Listed below are 6 crystals of three elements together with their band gap and bulk modulus. These values were obtained from r2SCAN+rVV10 calculations in the unnamed plane-wave code.

| crystal | band gap (eV) | bulk modulus (GPa) |
|---|---|---|
| GaAlP2 (P3m1) | 1.781 | 90.81 |
| W3MoSe8 (P-6m2) | 1.045 | 51.15 |
| TaAlFe2 (Heusler) | 0.734 | 243.78 |
| Sc4GeTe7 (P-3m1) | 0.652 | 32.05 |
| Al3NiPt (P3m1) | 0.000 | 157.16 |
| InCuSe2 (P-4m2) | 0.000 | 64.20 |

The bulk modulus and the band gap of these crystals do not appear to be related in any clear way.